Calculated band gaps of crystals that contain oxygen

For 10 crystals that contain oxygen, the band gaps were calculated with revPBE, using GPAW, and are collected in the table below. Before these calculations, the structures had been relaxed with PBEsol. The mean atomic mass in the table is fixed by the formula of each crystal, so no calculation is needed for it.

```
crystal   structure  mean atomic mass (u)  band gap (eV)
W2MoO9         Cmmm                 50.64            0.3
SiGeO4         Cmmm                 27.45            3.2
SnSiO4        F-43m                 35.13            3.0
TiPb2O4      I4/mmm                 75.18            1.3
La3YO6         P3m1                 60.16            4.0
VAlO3           R-3                 25.18            0.0
PbZrO3         P4mm                 69.28            2.2
In2Si2O7       C2/m                 36.16            3.1
SrFeO2       P4/mmm                 43.87            0.0
TiO2       I4_1/amd                 26.62            2.2
```

A mean band gap of 3.1 eV is found for the 3 crystals that contain silicon, against 1.4 eV for the remaining ones. In this table, the band gap and the mean atomic mass show no clear relation to each other.